# Results for point defects in crystals that contain molybdenum: maximum gap near the Fermi level, distance to the site's neighbours and change in volume per atom

This table contains maximum gap near the Fermi level, distance to the site's neighbours and change in volume per atom of 12 point defects in crystals that contain molybdenum, computed at the rev-vdW-DF2 level with VASP 6.6.1.

| crystal | crystal structure | defect | max. gap near the Fermi level (eV) | mean distance to neighbours (Å) | change in volume (%) |
|---|---|---|---|---|---|
| Mo2SeS3 | P2_1/m | Br-doped, cell of 24 atoms | 0.47 | 2.650 | 0.167 |
| WMoTe4 | P-3m1 | Ta-doped, cell of 36 atoms | 0.59 | 2.776 | 0.356 |
| WMoTe2Se2 | Pm | Ta-doped, cell of 24 atoms | 0.78 | 2.677 | 0.309 |
| WMo2Te6 | P3m1 | Re-doped, cell of 36 atoms | 0.47 | 2.702 | −0.104 |
| Mo2TeSeS2 | P3m1 | P-doped, cell of 24 atoms | 0.29 | 2.454 | −2.149 |
| MoTeSe | P-6m2 | 12.5% As, −0.75% biaxial strain in the (0001) plane | 0.36 | 2.546 | −1.743 |
| WMo3S8 | Pmm2 | P-doped, cell of 24 atoms | 0.48 | 2.424 | −0.908 |
| WMo3Se7S | P3m1 | Ta-doped, cell of 36 atoms | 0.52 | 2.519 | 0.405 |
| Mo4Te6SeS | Pm | 8.33% Sb | 0.35 | 2.740 | −1.579 |
| MoS2 | P6_3/mmc | Nb-doped, cell of 24 atoms | 0.53 | 2.440 | 0.288 |
| MoTe2 | P6_3/mmc | 6.25% Sb | 0.31 | 2.749 | −1.691 |
| Mo4Se7S | Pm | Cl-doped, cell of 24 atoms | 0.58 | 2.527 | −0.884 |

At the top of the range in change in volume per atom stands Ta-doped WMo3Se7S with 0.405 %. At the bottom stands P-doped Mo2TeSeS2 with −2.149 %. Crystals with a larger change in volume per atom mostly have a larger maximum gap near the Fermi level as well. Not all crystals follow this pattern. For Br-doped Mo2SeS3, the change in volume per atom is 0.167 % and thus larger than the −0.884 % of Cl-doped Mo4Se7S, while the maximum gap near the Fermi level of Br-doped Mo2SeS3 (0.47 eV) is smaller than that of Cl-doped Mo4Se7S (0.58 eV). The mean change in volume per atom is 0.012 % for the 5 crystals that contain tungsten and −1.084 % for all others.